Table contents: band gap and density of 12 crystals of space group Cm, from LDA calculations performed with VASP 6.6.1.

| crystal | band gap (eV) | density (g/cm³) |
|---|---|---|
| Zn2Al3GaO8 | 2.47 | 5.0 |
| Mg7Te5SeS | 2.02 | 3.7 |
| AlGa2P3 | 1.42 | 3.6 |
| HfGeSn2N4 | 1.12 | 7.7 |
| In2IBr | 0.57 | 5.9 |
| Ga2Cd3GeO8 | 0.53 | 6.8 |
| Zn5CdO6 | 0.33 | 6.1 |
| In2Cd3GeO8 | 0.31 | 6.9 |
| HfWN | 0.00 | 16.0 |
| Al3B3P2N4 | 0.00 | 2.7 |
| Si3GeSn3Pb2C3 | 0.00 | 6.5 |
| Si5Sn3 | 0.00 | 4.2 |

HfWN has the highest density in the table (16.0 g/cm³), and Al3B3P2N4 has the lowest density (2.7 g/cm³). Within this table, density does not follow band gap in any evident way.

With LDA, volumes come out slightly small and densities correspondingly slightly large. Whether each of these crystals can be made is not addressed by calculations of this kind, and some exist only in computation.